Results for sheets that contain phosphorus: mean nearest-neighbour distance and electron affinity

This table holds calculated mean nearest-neighbour distance and electron affinity for 8 sheets that contain phosphorus, obtained with rVV10 in the unnamed code.

| crystal | form | mean nearest-neighbour distance (Å) | electron affinity (eV) |
|---|---|---|---|
| GaAsP2Se6 | single layer | 2.38 | 4.4 |
| SiP | 3 layers | 2.29 | 4.2 |
| MnPS3 | single layer | 2.17 | 5.3 |
| AgBP2S6 | single layer | 2.06 | 4.6 |
| MgPSe3 | 2 layers | 2.34 | 4.1 |
| AlB3P4 | 2 layers | 1.94 | 5.0 |
| Ge3As2P | 2 layers | 2.45 | 4.3 |
| BP | 4 layers | 1.86 | 5.0 |

Where the electron affinity was larger, the mean nearest-neighbour distance was usually smaller. A counterexample was GaAsP2Se6 compared with SiP. Its electron affinity of 4.4 eV exceeded the 4.2 eV of SiP, but its mean nearest-neighbour distance of 2.38 Å was larger than the 2.29 Å of SiP. The smallest mean nearest-neighbour distance in the table belonged to BP (1.86 Å), the largest to Ge3As2P (2.45 Å).